# Crystals that contain chlorine: calculated density, effective electron mass and minimum direct gap

Below are 6 crystals that contain chlorine. Their density, effective electron mass and minimum direct gap come from rev-vdW-DF2 calculations carried out in VASP.

| crystal | density (g/cm³) | electron mass (mₑ) | minimum direct gap (eV) |
|---|---|---|---|
| SCl (Aea2) | 2.14 | 2.372 | 2.411 |
| Mg3Bi2S2Cl8 (C2/m) | 3.79 | 0.919 | 1.934 |
| CdSnCl4 (C2/m) | 3.80 | 0.646 | 3.148 |
| PtBrCl (Cc) | 6.81 | 0.600 | 1.158 |
| CuBiSeCl2 (Cmcm) | 6.09 | 0.356 | 0.722 |
| Na4Br3Cl (Pm-3m) | 3.03 | 0.329 | 4.309 |

PtBrCl has the highest density in the table, 6.81 g/cm³, and SCl the lowest, 2.14 g/cm³. Crystals with a larger minimum direct gap mostly have a lower density. CdSnCl4 and SCl go against this tendency: CdSnCl4 has the larger minimum direct gap (3.148 eV against 2.411 eV), yet its density, 3.80 g/cm³, is higher than that of SCl, 2.14 g/cm³.